Results for phosphorus-doped crystals that contain carbon: substitution energy, gap between filled and empty levels and distance to the site's neighbours

Below, the substitution energy, gap between filled and empty levels and distance to the site's neighbours are listed for 15 phosphorus-doped crystals that contain carbon. These values were obtained from calculations with r2SCAN in the unnamed plane-wave code.

\begin{tabular}{lrrrrr}
\hline
crystal & crystal structure & defect & substitution energy (eV) & gap between filled and empty levels (eV) & mean distance to neighbours (Å) \\
\hline
AgBC4N4 & P-43m & P-doped, cell of 40 atoms & 1.5 & 3.823 & 1.538 \\
KCSN & Pbcm & P-doped, cell of 32 atoms & 1.8 & 3.070 & 1.588 \\
BC2N & P222\_1 & P-doped, −0.8\% biaxial strain in the (010) plane, cell of 32 atoms & 4.2 & 1.701 & 1.745 \\
MnCN2 & R-3m & P-doped, cell of 32 atoms & 2.4 & 1.455 & 1.614 \\
LiC2O2 & C2/m & P-doped, cell of 50 atoms & 0.8 & 1.171 & 1.518 \\
NiCN2 & Cmcm & P-doped, cell of 32 atoms & 2.1 & 0.945 & 1.623 \\
LaCO & C2/m & P-doped, cell of 24 atoms & 1.3 & 0.404 & 1.619 \\
TiSiC2 & P3m1 & P-doped, cell of 48 atoms & 1.4 & 0.363 & 2.301 \\
K2PtC2 & P-3m1 & P-doped, cell of 30 atoms & 0.9 & 0.000 & 1.591 \\
Al2CS & R3m & P-doped, −3.6\% biaxial strain in the (0001) plane, cell of 28 atoms & 0.3 & 0.000 & 2.268 \\
HfSiC2 & P3m1 & P-doped, cell of 36 atoms & -0.7 & 0.000 & 2.418 \\
Al6C3N2 & R-3m & P-doped, cell of 44 atoms & 1.6 & 0.000 & 2.190 \\
Si2Ge2SnC & P3m1 & P-doped, −2\% biaxial strain in the (0001) plane, cell of 24 atoms & 0.1 & 0.000 & 2.293 \\
Si5SnC6 & P3m1 & P-doped, cell of 48 atoms & 2.2 & 0.000 & 2.185 \\
Y2CS & R-3m & P-doped, cell of 28 atoms & -2.3 & 0.000 & 2.717 \\
\hline
\end{tabular}

Where the gap between filled and empty levels is larger, the distance to the site's neighbours is mostly smaller. An exception is seen with P-doped BC2N and P-doped K2PtC2: P-doped BC2N has the larger gap between filled and empty levels (1.701 eV against 0.000 eV), yet its distance to the site's neighbours (1.745 Å) is larger than that of P-doped K2PtC2 (1.591 Å). Averaged over the 6 crystals that contain nitrogen, the gap between filled and empty levels comes to 1.832 eV. The other crystals give a mean of 0.215 eV.